## Minimum direct gap and interlayer binding energy for a set of sheets that contain tellurium

I calculated the minimum direct gap and interlayer binding energy of 10 sheets that contain tellurium with rev-vdW-DF2, using Quantum ESPRESSO, and collected the results in the table below.

| crystal | form | minimum direct gap (eV) | binding energy of the two layers (J/m²) |
|---|---|---|---|
| MoTeSe | turned 180°, Te over Mo | 0.719 | 0.3507 |
| GeBi2Te4 | parallel, Te over a deeper Te | 0.636 | 0.3305 |
| SnBiSbTe4 | turned 180°, Te over a deeper Te | 0.501 | 0.3110 |
| SnSb2Te4 | parallel, Te over Sb | 0.437 | 0.3042 |
| PbSb2Te4 | parallel, Te over Sb | 0.508 | 0.2981 |
| PbBi2Te4 | parallel, Te over Bi | 0.750 | 0.2797 |
| WTeSe | turned 180°, Se over Te | 0.799 | 0.2242 |
| WTe2 | turned 180°, Te over Te | 1.102 | 0.2197 |
| MoTe2 | turned 180°, Te over Te | 1.111 | 0.2133 |
| Bi2Te2Se | parallel, Te over Se | 0.734 | 0.1682 |

The minimum direct gap is largest for MoTe2, at 1.111 eV, and smallest for SnSb2Te4, at 0.437 eV. Most crystals with a higher interlayer binding energy come out with a smaller minimum direct gap.

This does not hold for MoTeSe and SnSb2Te4: MoTeSe has the higher interlayer binding energy of the two, 0.3507 J/m² against 0.3042 J/m², and still the larger minimum direct gap, 0.719 eV against 0.437 eV. I split the table into the 3 crystals that contain antimony and the others. The mean minimum direct gap is 0.482 eV for the first group and 0.836 eV for the second.